**Calculated values of band gap and elastic constant C12 across crystals of four elements**

The table lists the band gap and elastic constant C12 of 13 crystals of four elements. We calculate all values with PBEsol in VASP. Calculations of this kind leave open whether each of these crystals can be synthesised. Some of them exist only as computed structures.

```
crystal                 band gap (eV)  C12 (GPa)
KLaHfO4 (P4/nmm)                  3.4         34
CsKMgS2 (P-4m2)                   2.0         33
ZnBe3Se2S2 (R3m)                  1.6         47
Cd2SiSnP4 (I-4)                   1.2         56
Cs2TiAg2Te4 (P4_2/mcm)            0.9         12
GaB2PN2 (I-4m2)                   0.8         38
YSc2InN4 (P4mm)                   0.3         80
LiIn3Sb2Te2 (P-4m2)               0.2         16
Al2CuSiN4 (P-6m2)                 0.0        227
NbW2CN2 (P-6m2)                   0.0        204
NbAlMoC (P-6m2)                   0.0         86
AlGa3PN3 (P3m1)                   0.0         92
Pt2Te2SeS (P3m1)                  0.0         63
```

With 227 GPa, Al2CuSiN4 reaches the highest elastic constant C12 of the set. Cs2TiAg2Te4 marks the other end with 12 GPa. The band gap and the elastic constant C12 run in opposite directions: where the band gap is larger, the elastic constant C12 is usually lower. The trend does not hold for ZnBe3Se2S2 and LiIn3Sb2Te2. Although the band gap of ZnBe3Se2S2 is larger (1.6 eV against 0.2 eV), its elastic constant C12 is higher (47 GPa against 16 GPa). Averaged over the 5 crystals that contain nitrogen, the elastic constant C12 is 128 GPa. The other crystals give a mean of 43 GPa.